**Single layers: effective electron mass and mean nearest-neighbour distance**

Calculations with PBE in CP2K 2026.2 give the effective electron mass and mean nearest-neighbour distance of the 11 single layers listed in the table below.

<table>
<tr><th>crystal</th><th>electron mass (mₑ)</th><th>mean nearest-neighbour distance (Å)</th></tr>
<tr><td>BiSbTe2Se</td><td>0.10</td><td>3.0391</td></tr>
<tr><td>Bi4Sb2S9</td><td>0.16</td><td>2.7569</td></tr>
<tr><td>Ge2SeS</td><td>0.24</td><td>2.4757</td></tr>
<tr><td>WO2</td><td>0.37</td><td>2.0427</td></tr>
<tr><td>GaGe2SbS5</td><td>0.73</td><td>2.6240</td></tr>
<tr><td>Bi2Te2S</td><td>0.10</td><td>3.0516</td></tr>
<tr><td>BiSb3Te4Se2</td><td>0.10</td><td>3.0205</td></tr>
<tr><td>TiPt2Se4S2</td><td>0.81</td><td>2.4548</td></tr>
<tr><td>ZrPtSe3S</td><td>0.59</td><td>2.5428</td></tr>
<tr><td>Ga4Se3S</td><td>0.18</td><td>2.4442</td></tr>
<tr><td>WSe2</td><td>0.33</td><td>2.5514</td></tr>
</table>

The mean nearest-neighbour distance spans a range from 2.0427 Å for WO2 up to 3.0516 Å for Bi2Te2S. On the whole, the mean nearest-neighbour distance is smaller where the effective electron mass is larger. This is a tendency, not a strict law. The tendency does not hold for GaGe2SbS5 and Ga4Se3S. Here the crystal with the larger effective electron mass, GaGe2SbS5 (0.73 mₑ against 0.18 mₑ), has the larger mean nearest-neighbour distance: 2.6240 Å against 2.4442 Å.